**Table of formation energy, effective hole mass and effective electron mass for crystals that contain antimony**

This table covers 9 crystals that contain antimony. Their formation energy, effective hole mass and effective electron mass were obtained from calculations with PBE+D3(BJ) in GPAW. Unlike the other columns, the mean atomic mass derives from the formula rather than from the calculations.

| crystal | structure | formation energy (eV/atom) | hole mass (mₑ) | mean atomic mass (u) | electron mass (mₑ) |
|---|---|---|---|---|---|
| SnSb2O6 | R3 | −1.2703 | 2.47 | 50.9 | 1.32 |
| Sb8Te3Se2S7 | Pm | −0.2769 | 0.81 | 87.0 | 0.29 |
| Bi2Sb2Te4SeS | Cm | −0.2291 | 0.10 | 128.3 | 0.17 |
| SbAsSeSI2 | Pm | −0.4238 | 1.00 | 93.6 | 0.28 |
| ScSb3Te5Se | Pm | −0.4322 | 0.12 | 112.7 | 0.24 |
| Sb8Se5S7 | Pm | −0.3396 | 0.68 | 79.7 | 0.35 |
| ScSbTeSe2 | R3m | −0.8177 | 0.56 | 90.5 | 0.54 |
| InSbSe3 | R3m | −0.3946 | 0.38 | 94.7 | 0.20 |
| Bi3SbTe3SeS2 | Cm | −0.2688 | 0.22 | 127.5 | 0.15 |

The effective electron mass ranges from 0.15 mₑ for Bi3SbTe3SeS2 to 1.32 mₑ for SnSb2O6. As the mean atomic mass increases, the effective electron mass tends to decrease.

Take Bi2Sb2Te4SeS and Bi3SbTe3SeS2. The mean atomic mass of Bi2Sb2Te4SeS is higher, 128.3 u against 127.5 u, but its effective electron mass, 0.17 mₑ, is larger than that of Bi3SbTe3SeS2, 0.15 mₑ. Averaged over the 5 crystals that contain sulfur, the effective electron mass is 0.25 mₑ, compared with 0.58 mₑ for the remaining entries.